**Computed lattice parameter a, Fermi velocity and density of states near the Fermi level for a set of crystals of the Cu3Au type**

The table below lists the lattice parameter a, Fermi velocity and density of states near the Fermi level of 7 crystals of the Cu3Au type. All values were calculated with SCAN using GPAW.

| crystal | a (Å) | mean Fermi velocity (×10⁵ m/s) | DOS within 0.2 eV of the Fermi level (states/eV per atom) |
|---|---|---|---|
| AlCo3 | 3.58 | 3.17 | 0.412 |
| InPt3 | 3.98 | 4.10 | 0.664 |
| HfRh3 | 3.91 | 4.81 | 0.753 |
| HfRu3 | 3.91 | 4.86 | 1.062 |
| LiAu3 | 4.01 | 7.49 | 0.310 |
| LaPd3 | 4.20 | 7.88 | 0.231 |
| LiGa3 | 4.00 | 13.87 | 0.303 |

If we compare the lattice parameter a with the Fermi velocity, we see a general tendency for a larger lattice parameter a to come with a higher Fermi velocity. We should not read too much into this tendency. For InPt3 the lattice parameter a is 3.98 Å and for HfRu3 it is 3.91 Å, so InPt3 has the larger lattice parameter a. Its Fermi velocity, however, is lower, at 4.10 ×10⁵ m/s against 4.86 ×10⁵ m/s. Among the crystals in the table, LaPd3 has the largest lattice parameter a (4.20 Å), and AlCo3 has the smallest lattice parameter a (3.58 Å). The lattice parameter a is almost the same for LiAu3 and LiGa3, at 4.01 Å and 4.00 Å. Their Fermi velocities, 7.49 ×10⁵ m/s and 13.87 ×10⁵ m/s, differ clearly.